### Table of distance to the site's neighbours, maximum gap near the Fermi level and change in volume per atom for point defects in crystals that contain magnesium

For 8 point defects in crystals that contain magnesium, the distance to the site's neighbours, maximum gap near the Fermi level and change in volume per atom were calculated with LDA, using CP2K, and are given below.

```
crystal      crystal structure                      defect  mean distance to neighbours (Å)  max. gap near the Fermi level (eV)  change in volume (%)
Mg3Pb4Se4S3                R3m                      25% Sn                             2.92                                0.21                 -0.66
MgGeP2                   I-42d  Bi-doped, cell of 32 atoms                             2.65                                0.62                  2.90
MgZn5O6                     R3                    16.7% Cl                             2.42                                1.27                 12.29
MgZnAl4O8                F-43m  Cl-doped, cell of 28 atoms                             2.36                                4.09                  6.10
Mg2ZnCdO4                   Pm                    12.5% Bi                             2.27                                1.45                  4.14
MgZn3O4                   P3m1  La-doped, cell of 32 atoms                             2.23                                0.92                  4.97
Mg2Ti3O8                P6_3mc  Ag-doped, cell of 26 atoms                             2.10                                1.51                  3.02
MgZn2CdO4                   Pm                    12.5% In                             2.07                                0.53                  2.52
```

Of the crystals in the table, Cl-doped MgZnAl4O8 had the largest maximum gap near the Fermi level, at 4.09 eV, and Mg3Pb4Se4S3 with 25% Sn the smallest, at 0.21 eV. Crystals with a larger maximum gap near the Fermi level mostly had a larger change in volume per atom as well. The tendency did not hold for Ag-doped Mg2Ti3O8 and MgZn5O6 with 16.7% Cl. Ag-doped Mg2Ti3O8 had a maximum gap near the Fermi level of 1.51 eV and a change in volume per atom of 3.02 %, while MgZn5O6 with 16.7% Cl had 1.27 eV and 12.29 %, so the larger maximum gap near the Fermi level came with the smaller change in volume per atom.